# Computed mean nearest-neighbour distance, density of states near the Fermi level, surface energy and work function of films that contain gold

Calculations with PBE, performed in the unnamed plane-wave code, yield the mean nearest-neighbour distance, density of states near the Fermi level, surface energy and work function of the 18 films that contain gold listed below.

```
crystal,crystal structure,film,mean nearest-neighbour distance (Å),DOS within 0.2 eV of the Fermi level (states/eV per atom),surface energy (J/m²),work function (eV)
TiZn2Ni2Au(110),P4mm,6.3 Å,2.5103,0.7,1.321,4.517
CoAu(110),P4/mmm,7.8 Å,2.5747,1.4,1.300,4.874
Ni2AgAu(010),C2/m,6.9 Å,2.5519,1.1,1.171,4.641
AlAu(100),P2_1/m,12.8 Å,2.6072,0.3,1.097,4.335
NiAu(10-10),R-3m,4.1 Å,2.5092,1.4,1.095,5.086
CuAu(11-20),WC type,8.6 Å,2.5849,0.3,0.965,4.806
AuPtSn2(11-20),P-3m1,8.6 Å,2.7291,0.6,0.765,4.481
Cu3AuSn4(010),C2/m,8.5 Å,2.6322,0.5,0.740,4.442
CuAuSn2(11-20),P-6m2,6.5 Å,2.6276,0.5,0.706,4.210
CuAu5Sn6(10-10),P-3m1,11.4 Å,2.7692,0.5,0.585,4.265
CuAuSnBi(11-20),P3m1,6.7 Å,2.7067,0.5,0.562,4.395
In2Au(110),antifluorite,9.5 Å,2.8813,0.4,0.506,4.117
CuAuSn8(100),C222,10.0 Å,2.7358,0.5,0.494,4.224
Li2AuP(0001),P6_3/mmc,3.9 Å,2.4758,0.1,0.397,1.498
Na2Au2GePb(010),Cm,4.6 Å,2.7152,0.3,0.373,3.416
CuAuSn4Bi4(100),C2,13.2 Å,2.8253,0.5,0.335,4.081
AuPtSn8(010),C222,11.8 Å,2.8159,0.5,0.306,4.021
InAuSn(001),C2/m,17.4 Å,2.8694,0.4,0.295,4.027
```

A higher surface energy goes, as a rule, with a smaller mean nearest-neighbour distance. The tendency does not hold for AuPtSn2(11-20) and Li2AuP(0001). With a surface energy of 0.765 J/m², AuPtSn2(11-20) exceeds Li2AuP(0001) (0.397 J/m²), but the mean nearest-neighbour distance of AuPtSn2(11-20), 2.7291 Å, is larger than that of Li2AuP(0001), 2.4758 Å.